**Table of electron affinity, mean nearest-neighbour distance, minimum direct gap and surface energy for films with (001) faces**

The table lists the electron affinity, mean nearest-neighbour distance, minimum direct gap and surface energy of 11 films with (001) faces, calculated with PBEsol in Quantum ESPRESSO.

| crystal | crystal structure | film | electron affinity (eV) | mean nearest-neighbour distance (Å) | minimum direct gap (eV) | surface energy (J/m²) |
|---|---|---|---|---|---|---|
| PbSe(001) | rock salt | 18.5 Å | 3.79 | 2.909 | 0.7 | 0.248 |
| LaScO3(001) | Pnma | 8.5 Å | 2.15 | 2.108 | 3.6 | 1.233 |
| HfSO(001) | P2_13 | 5.6 Å | 3.08 | 2.099 | 2.7 | 1.389 |
| SrHfO3(001) | Pnma | 5.7 Å | 2.04 | 2.061 | 3.3 | 1.244 |
| ZrHfO4(001) | P2_1/c | 8.0 Å | 2.99 | 2.012 | 3.4 | 1.527 |
| NaIO4(001) | I4_1/a | 14.7 Å | 6.23 | 1.910 | 2.0 | 0.196 |
| Li2TiF6(001) | P4_2/mnm | 13.4 Å | 3.62 | 1.888 | 4.7 | 0.245 |
| YVO4(001) | I4_1/a | 8.3 Å | 4.50 | 1.808 | 2.8 | 0.771 |
| NaVO3(001) | C2/c | 11.1 Å | 3.87 | 1.807 | 3.0 | 0.451 |
| GeO2(001) | P4_12_12 | 12.6 Å | 5.95 | 1.732 | 2.1 | 1.543 |
| Ag2CO3(001) | P2_1/m | 9.8 Å | 5.02 | 1.565 | 1.3 | 0.347 |

Where the electron affinity is larger, the minimum direct gap is mostly smaller. The tendency does not hold for Li2TiF6(001) and SrHfO3(001). Although the electron affinity of Li2TiF6(001), 3.62 eV, is larger than that of SrHfO3(001), 2.04 eV, its minimum direct gap of 4.7 eV is larger than the 3.3 eV of SrHfO3(001). The minimum direct gap is largest for Li2TiF6(001) (4.7 eV) and smallest for PbSe(001) (0.7 eV).